The table lists 6 films with (001) faces with their band gap, electron affinity and ionisation energy, calculated with WC in GPAW.

```
crystal	crystal structure	film	band gap (eV)	electron affinity (eV)	ionisation energy (eV)
Li4HN(001)	–	10 Å, Li at the surface	1.0	1.36	2.4
SiN2(001)	Pa-3	11.1 Å	3.3	2.57	5.9
PbSe(001)	rock salt	12.3 Å	0.8	3.64	4.4
Li3AgHN(001)	–	10 Å, Ag at the surface	1.1	3.68	4.8
PbTe(001)	rock salt	9.7 Å	0.7	3.78	4.5
GaN(001)	rock salt	8.5 Å	0.3	4.53	4.8
```

The electron affinity ranges from 1.36 eV for Li4HN(001) to 4.53 eV for GaN(001). A tendency is seen for the band gap to be smaller in crystals whose electron affinity is larger. Against the tendency, the band gap of SiN2(001) is larger than that of Li4HN(001) (3.3 eV against 1.0 eV), although SiN2(001) has the larger electron affinity (2.57 eV against 1.36 eV).